# Calculated mean nearest-neighbour distance and lattice parameter c for crystals of space group P312 that contain tungsten

The mean nearest-neighbour distance and lattice parameter c of 9 crystals of space group P312 that contain tungsten were calculated with PBE, using Quantum ESPRESSO, and are given in the table. The mean atomic mass column comes from the formula, not from the calculations.

| crystal | mean nearest-neighbour distance (Å) | mean atomic mass (u) | c (Å) |
|---|---|---|---|
| Al7Rh3WMo | 2.6436 | 65 | 8.44 |
| Al7Pt3WMo | 2.6920 | 88 | 8.55 |
| NbAl10W | 2.7718 | 46 | 8.97 |
| Al7Ni3WMo | 2.6401 | 54 | 8.52 |
| TaAl7Rh3W | 2.6689 | 72 | 8.64 |
| TaAl10W | 2.7700 | 53 | 8.97 |
| Al10WMo | 2.7532 | 46 | 8.88 |
| Al7Ir3WMo | 2.6515 | 87 | 8.44 |
| TiAl10W | 2.7758 | 42 | 9.01 |

A larger mean nearest-neighbour distance generally goes with a larger lattice parameter c here, though not in every case. Al7Ir3WMo and Al7Ni3WMo go against this: Al7Ir3WMo has the larger mean nearest-neighbour distance (2.6515 Å against 2.6401 Å) but the smaller lattice parameter c (8.44 Å against 8.52 Å). Crystals that contain molybdenum (5 of them) average 8.57 Å in lattice parameter c. The others average 8.90 Å.